This table summarises the net spin moments per atom of 10 crystals of space group P-6m2. The values are not measured but were calculated with TPSS in VASP. These calculations start from structures that had already been relaxed with PBEsol. The mean atomic mass given in the table is not a result of the calculations but follows directly from the formula.

| crystal | mean atomic mass (u) | net moment per atom (μB) |
|---|---|---|
| CoNi2Pd | 70.7 | 0.8 |
| ZrCrN2 | 42.8 | 0.5 |
| MnGa2SiO6 | 31.8 | 0.5 |
| TiMn6Al3As3 | 52.6 | 0.9 |
| CoRu5 | 94.0 | 0.2 |
| TaMn6Al3As3 | 62.8 | 0.9 |
| ZrMn6Al3As3 | 55.9 | 0.9 |
| ZrFe6Si5Ge | 49.2 | 0.6 |
| ZrFe6SiGe5 | 62.9 | 0.7 |
| CoNi2Ru | 69.3 | 0.7 |

A mean net spin moment per atom of 0.9 μB is found for the 3 crystals that contain aluminium, as against 0.6 μB for the rest of the table. The net spin moment per atom and the mean atomic mass show no discernible correlation here.

These calculations leave open whether each crystal can be prepared. Some of the structures considered are known only on paper.